For this table we calculated the density and volume per atom of 14 crystals of three elements, using r2SCAN as implemented in the unnamed code. No calculation was needed for the mean atomic mass, because it is set by the formula of each crystal.

```
crystal,mean atomic mass (u),density (g/cm³),volume per atom (Å³)
VMoN2 (P6_3/mmc),43.7,7.78,9.3
Hf3NbO8 (P4/mmm),63.0,9.82,10.7
BaBe3O4 (P-62c),28.5,4.39,10.8
Hf3Ta5C8 (R-3m),96.0,13.78,11.6
Ga3AsN4 (P3m1),42.5,5.64,12.5
CdSO3 (P2_1/m),38.5,5.10,12.5
CaHfN2 (R-3m),61.6,7.88,13.0
W2MoO9 (P-3m1),50.6,6.16,13.7
YH2F (P6/mmm),27.5,3.29,13.9
CoMoSi4 (P4/mmm),44.5,5.29,14.0
Al3NiPt (P3m1),66.9,7.52,14.8
GaInP2 (P4/mmm),61.6,5.41,18.9
CoCuSn4 (P4/mmm),99.6,8.06,20.5
BaAg2As2 (I4/mmm),100.6,7.09,23.5
```

There is a general trend in the table for the density to be higher where the mean atomic mass is higher. One exception is BaAg2As2. Its mean atomic mass is higher than that of Hf3NbO8 (100.6 u against 63.0 u), yet its density is lower (7.09 g/cm³ against 9.82 g/cm³).

Why is BaAg2As2 less dense than Hf3NbO8 despite its heavier atoms? Each atom occupies more space (23.5 Å³ against 10.7 Å³), and that outweighs the extra mass. A further case is GaInP2 compared with VMoN2. Here GaInP2 has the higher mean atomic mass, 61.6 u against 43.7 u, and still its density (5.41 g/cm³) is lower than that of VMoN2 (7.78 g/cm³). Although its atoms are heavier, GaInP2 is the less dense of the two because they take up more room, 18.9 Å³ per atom against 9.3 Å³ for VMoN2. The highest density in this set belongs to Hf3Ta5C8 (13.78 g/cm³). The lowest belongs to YH2F (3.29 g/cm³). The mean density is 10.49 g/cm³ for the 3 crystals that contain hafnium and 5.98 g/cm³ for all the others.